Below are 14 films that contain cadmium. Their ionisation energy, surface energy and mean nearest-neighbour distance come from calculations with PBEsol in VASP.

```
crystal            crystal structure    film  ionisation energy (eV)  surface energy (J/m²)  mean nearest-neighbour distance (Å)
CdO(110)                 zinc blende  10.7 Å                    5.81                  0.813                                 2.15
ZnCdO2(11-20)                    R3m   6.7 Å                    5.79                  0.757                                 1.96
Mg2CdO3(100)                    C2/m  13.2 Å                    4.77                  0.686                                 2.12
CdCu2GeSe4(100)                I-42m  11.5 Å                    5.63                  0.678                                 2.36
In4CdP4Se(11-20)                 R3m   6.3 Å                    5.26                  0.653                                 2.52
MgCdS2(110)                   P4/mmm   8.0 Å                    4.76                  0.429                                 2.60
Cd2SeS(11-20)                   P3m1   6.3 Å                    5.95                  0.359                                 2.51
MgCd4Se4S(100)                  Imm2   4.3 Å                    5.80                  0.334                                 2.51
CrCdSe2(11-20)                   R3m   4.2 Å                    4.13                  0.321                                 2.48
Cd2HgS3(11-20)                  P3m1   4.1 Å                    5.79                  0.298                                 2.45
CdTe(110)                zinc blende  11.6 Å                    5.24                  0.277                                 2.78
Cd2HgTe2Se(11-20)               P3m1   6.8 Å                    5.23                  0.258                                 2.69
Cd2Hg3Te4Se(100)                Imm2   6.8 Å                    5.09                  0.235                                 2.72
Cd2AsCl(11-20)                   R3m   6.6 Å                    5.37                  0.195                                 2.53
```

- The surface energy and the mean nearest-neighbour distance tend to move in opposite directions. A crystal with a higher surface energy usually has a smaller mean nearest-neighbour distance.
- Compare In4CdP4Se(11-20) with Cd2HgS3(11-20). The surface energy is higher for In4CdP4Se(11-20) (0.653 J/m²) than for Cd2HgS3(11-20) (0.298 J/m²). But the mean nearest-neighbour distance of In4CdP4Se(11-20) (2.52 Å) is larger than that of Cd2HgS3(11-20) (2.45 Å).
- In the table, the surface energy ranges from 0.195 J/m² for Cd2AsCl(11-20) to 0.813 J/m² for CdO(110). So CdO(110) has the highest surface energy and Cd2AsCl(11-20) the lowest surface energy.
- The 3 crystals that contain oxygen have a mean surface energy of 0.752 J/m². For the rest, the mean is 0.367 J/m².